Calculated here with PBEsol in SIESTA: maximum atomic spin moment, density of states near the Fermi level and work function of 7 films that contain germanium, one row per crystal. Before these calculations, all crystal structures had been relaxed with PBE.

| crystal | crystal structure | film | max. spin moment of an atom (μB) | DOS within 0.2 eV of the Fermi level (states/eV per atom) | work function (eV) |
|---|---|---|---|---|---|
| MnGaGe(100) | P4/nmm | 7.9 Å | 2.92 | 0.524 | 4.523 |
| MnGe(001) | P2_13 | 9.5 Å | 3.12 | 0.686 | 4.257 |
| FeGe(001) | P2_13 | 4.7 Å | 2.19 | 0.767 | 4.468 |
| Ni6PtGe(111) | – | 8 Å, Ge at the surface | 0.54 | 1.578 | 4.789 |
| LaMn2Ge2(101) | I4/mmm | 3.8 Å | 3.40 | 0.920 | 4.413 |
| MnCoGe(11-20) | P6_3/mmc | 8.2 Å | 3.18 | 0.870 | 4.550 |
| CrMoSiGe(001) | P2_1 | 14.5 Å | 2.07 | 0.655 | 4.133 |

No clear relation between maximum atomic spin moment and work function shows up in this table.